### Calculated lattice parameter a, Poisson's ratio and minimum direct gap for crystals of space group P-3m1

Collected here are 7 crystals of space group P-3m1 together with their lattice parameter a, Poisson's ratio and minimum direct gap, as calculated in CP2K with optB88-vdW. The mean atomic mass listed here follows from the formula and is not an outcome of the calculations.

\begin{tabular}{lrrrr}
\hline
crystal & mean atomic mass (u) & a (Å) & Poisson's ratio & minimum direct gap (eV) \\
\hline
Hf2CN4 & 61 & 3.51 & 0.41 & 2.841 \\
Ge3I4Br2 & 98 & 4.24 & 0.29 & 1.103 \\
SrCa2As2 & 64 & 4.81 & 0.26 & 1.778 \\
Y2Ge2Te5 & 107 & 4.35 & 0.25 & 1.005 \\
PtSnS4 & 74 & 3.67 & 0.25 & 1.285 \\
ZrTiS4 & 45 & 3.56 & 0.23 & 0.413 \\
GeSn2Te2Se & 107 & 4.42 & 0.22 & 0.250 \\
\hline
\end{tabular}

The highest Poisson's ratio belongs to Hf2CN4 (0.41) and the lowest to GeSn2Te2Se (0.22). On the whole, the Poisson's ratio is higher where the minimum direct gap is larger, although the rule is not strict. SrCa2As2 and Ge3I4Br2 provide a counterexample. The minimum direct gap of SrCa2As2 is larger (1.778 eV against 1.103 eV), but the Poisson's ratio of SrCa2As2 is lower (0.26 against 0.29).